Basal-plane thermal expansion coefficient at 300 K, basal-plane Drude plasma energy and volume per atom of 12 crystals of space group R-3m, from PBEsol calculations in VASP 6.6.1.

| crystal | basal-plane thermal expansion coefficient at 300 K (×10⁻⁶/K) | basal-plane Drude plasma energy (eV) | volume per atom (Å³) |
|---|---|---|---|
| Li3In2 | 27.9 | 5.8 | 18.4 |
| NiCu | 10.9 | 5.8 | 10.8 |
| Al2SbP | 11.9 | 7.0 | 19.3 |
| Li3Ga2 | 25.4 | 5.9 | 14.6 |
| AlCu | 20.8 | 8.8 | 13.3 |
| CuPt | 7.8 | 7.9 | 13.4 |
| TiTaC2 | 5.0 | 6.1 | 10.5 |
| HfTaC2 | 5.1 | 6.2 | 11.5 |
| Li | 32.4 | 6.5 | 20.1 |
| ZrHfN2 | 6.2 | 8.4 | 11.6 |
| TaNbC2 | 5.4 | 7.5 | 11.0 |
| ZrTaC2 | 5.2 | 5.9 | 11.8 |

Li has the largest basal-plane thermal expansion coefficient at 300 K (32.4 ×10⁻⁶/K), and TiTaC2 has the smallest basal-plane thermal expansion coefficient at 300 K (5.0 ×10⁻⁶/K). Crystals with a larger volume per atom mostly have a larger basal-plane thermal expansion coefficient at 300 K. Against the trend, ZrTaC2 has a larger volume per atom than NiCu, 11.8 Å³ against 10.8 Å³, while its basal-plane thermal expansion coefficient at 300 K of 5.2 ×10⁻⁶/K is smaller than the 10.9 ×10⁻⁶/K of NiCu.